Calculations with mBJ in VASP 6.6.1 gave the effective hole mass and band gap of the 11 crystals of space group I4/mmm listed here. The crystal structures had been relaxed with r2SCAN before these calculations.

| crystal | hole mass (mₑ) | band gap (eV) |
|---|---|---|
| Sc3Ga2N5 | 0.41 | 1.5 |
| Th2TeN2 | 0.43 | 2.3 |
| Sr2Ca2As2O | 0.48 | 1.9 |
| Sr2ZnP2 | 0.51 | 1.2 |
| Th2SeN2 | 0.52 | 2.6 |
| Zr2Pb3O7 | 0.64 | 3.1 |
| SiPb2O4 | 0.86 | 2.4 |
| Li2La2Si3O10 | 1.20 | 3.8 |
| Na2La2Si3O10 | 1.22 | 3.9 |
| Sr2SnO4 | 1.64 | 4.5 |
| Rb2CaH4 | 3.09 | 5.3 |

Crystals with a larger effective hole mass mostly had a larger band gap as well. Against this tendency, the band gap of Sr2ZnP2 (1.2 eV) was smaller than that of Th2TeN2 (2.3 eV), even though its effective hole mass was larger (0.51 mₑ against 0.43 mₑ).

The mean effective hole mass was 0.45 mₑ for the 3 crystals that contain nitrogen, and 1.21 mₑ for the rest. Rb2CaH4 had the largest effective hole mass in the table (3.09 mₑ), and Sc3Ga2N5 had the smallest effective hole mass (0.41 mₑ).